The densities of states near the Fermi level of 11 crystals of three elements follow. They were calculated with FLEUR, using PBE. Unlike the other columns, the mean atomic mass follows from the formula.

\begin{tabular}{lrr}
\hline
crystal & mean atomic mass (u) & DOS within 0.2 eV of the Fermi level (states/eV per atom) \\
\hline
Ta2ZnSn (Pmmm) & 136.5 & 0.53 \\
Ga3Ag3Sn2 (Pmm2) & 96.3 & 0.39 \\
NiPt3Si4 (Pm) & 94.5 & 0.28 \\
ZrRuC (P-62m) & 68.1 & 0.51 \\
BiSbO4 (P-4m2) & 65.8 & 0.25 \\
TiBiO3 (R3m) & 61.0 & 0.67 \\
Sr2RuO4 (I4/mmm) & 48.6 & 0.51 \\
TiNiSi2 (Pmn2\_1) & 40.7 & 0.38 \\
Cu2NF (P-4m2) & 40.0 & 0.34 \\
Ti2HF (P-4m2) & 28.9 & 0.54 \\
Mg3CuO4 (Pm-3m) & 25.1 & 0.17 \\
\hline
\end{tabular}

The density of states near the Fermi level is highest for TiBiO3, 0.67 states/eV per atom, and lowest for Mg3CuO4, 0.17 states/eV per atom. The density of states near the Fermi level does not predict the mean atomic mass here. No clear tendency is visible. Same density of states near the Fermi level, nearly: 0.53 states/eV per atom for Ta2ZnSn, 0.54 states/eV per atom for Ti2HF. The mean atomic mass, however, is 136.5 u and 28.9 u.